The table lists the elastic constant C44 and Young's modulus of 19 crystals of space group P4/mmm that contain ruthenium. All values were calculated with SevenNet-l3i5 in SevenNet.

| crystal | C44 (GPa) | Young's modulus (GPa) |
|---|---|---|
| CuRu3 | 142.89 | 242.7 |
| Co7Ru | 144.87 | 209.5 |
| Ca2TiRuO6 | 62.06 | 193.8 |
| NbAlRu2 | 98.22 | 187.1 |
| Sr2TaRuO6 | 54.44 | 184.3 |
| TiRuCN | 49.23 | 182.7 |
| La3Al2RuO9 | 49.89 | 178.0 |
| Ba3TaRu2O9 | 67.80 | 176.2 |
| BaSrRu2O6 | 63.04 | 164.9 |
| Cr6CoRuN2 | 25.89 | 162.5 |
| La2AlRuO6 | 46.04 | 157.8 |
| KLaRu2O6 | 51.76 | 157.4 |
| BaCaRu2O6 | 50.82 | 143.0 |
| Cu6PdRuN2 | 43.54 | 138.8 |
| TiTaRu2 | 62.50 | 134.5 |
| NaLaRu2O6 | 30.68 | 124.9 |
| Ga2Ru | 39.57 | 120.1 |
| CaRuSeO2 | 8.84 | 88.7 |
| Ni3RuSi8 | 40.30 | 72.5 |

Of all entries, the Young's modulus of CuRu3 is highest (242.7 GPa). That of Ni3RuSi8 is lowest (72.5 GPa). Crystals with a higher elastic constant C44 mostly have a higher Young's modulus as well. This is a tendency, not a strict rule.

TiTaRu2 is an exception. Its elastic constant C44 is higher than that of TiRuCN (62.50 GPa against 49.23 GPa). Yet its Young's modulus, 134.5 GPa, is lower than that of TiRuCN, 182.7 GPa. Cu6PdRuN2 and Cr6CoRuN2 form a further exception. Elastic constant C44: 43.54 GPa for Cu6PdRuN2, 25.89 GPa for Cr6CoRuN2. So the higher elastic constant C44 belongs to Cu6PdRuN2. Young's modulus: 138.8 GPa for Cu6PdRuN2, 162.5 GPa for Cr6CoRuN2. Against the tendency, the Young's modulus of Cu6PdRuN2 is lower.